**Crystals that contain oxygen: volume per atom and band gap**

Calculations with r2SCAN+rVV10 in the unnamed code gave the volume per atom and band gap of 11 crystals that contain oxygen, which are listed in the table.

```
crystal,structure,volume per atom (Å³),band gap (eV)
TaVO5,Cmmm,17.014,0.0
Ba3Sc2O6,I4/mmm,16.567,2.3
MgO,P4/nmm,15.515,2.2
RuO2,rutile,10.320,0.0
ZrHf3O8,I-42m,11.039,5.0
GeSn3O4,P4mm,16.276,0.4
Co2As2O7,C2/m,11.780,1.4
Na2WO4,spinel,13.174,5.7
MgMnW2O8,P-1,11.052,1.6
Ti2VWO8,Cmmm,10.586,0.0
MgZn3O4,P3m1,11.712,1.6
```

The largest volume per atom in the table belonged to TaVO5 (17.014 Å³), the smallest to RuO2 (10.320 Å³). In this set, the volume per atom did not follow the band gap in any clear way.